Below are the surface energy, work function and mean nearest-neighbour distance of 10 films with (110) faces that contain iridium. The calculations used PBEsol as implemented in GPAW.

| crystal | crystal structure | film | surface energy (J/m²) | work function (eV) | mean nearest-neighbour distance (Å) |
|---|---|---|---|---|---|
| LiGa2Ir(110) | Heusler | 4.3 Å | 1.14 | 3.81 | 2.5450 |
| LiBeCuIr(110) | F-43m | 5.9 Å | 1.57 | 3.90 | 2.3347 |
| Ta2NbIr(110) | Heusler | 4.5 Å | 2.63 | 4.42 | 2.6310 |
| Mn2AuIr(110) | P4/mmm | 7.9 Å | 2.09 | 4.77 | 2.6162 |
| AlGaIrRu(110) | P4mm | 4.2 Å | 2.32 | 4.80 | 2.5425 |
| IrO2(110) | Pa-3 | 3.4 Å | 1.97 | 5.06 | 1.8818 |
| AlIr(110) | CsCl type | 6.3 Å | 2.22 | 5.10 | 2.5564 |
| Ir(110) | fcc | 12.2 Å | 3.34 | 5.11 | 2.6346 |
| IrRu(110) | P4/mmm | 5.7 Å | 3.55 | 5.26 | 2.6200 |
| CuIr(110) | P4/mmm | 11.3 Å | 2.49 | 5.29 | 2.5877 |

Of all entries, IrRu(110) has the highest surface energy (3.55 J/m²) and LiGa2Ir(110) the lowest surface energy (1.14 J/m²). The mean nearest-neighbour distance and the surface energy tend to rise together: a larger mean nearest-neighbour distance usually comes with a higher surface energy.

LiGa2Ir(110) and IrO2(110) go against this tendency. LiGa2Ir(110) has the larger mean nearest-neighbour distance (2.5450 Å against 1.8818 Å), yet its surface energy is lower: 1.14 J/m² against 1.97 J/m². Similar mean nearest-neighbour distances do not guarantee similar surface energies: Mn2AuIr(110) has 2.6162 Å and 2.09 J/m², Ir(110) has 2.6346 Å and 3.34 J/m².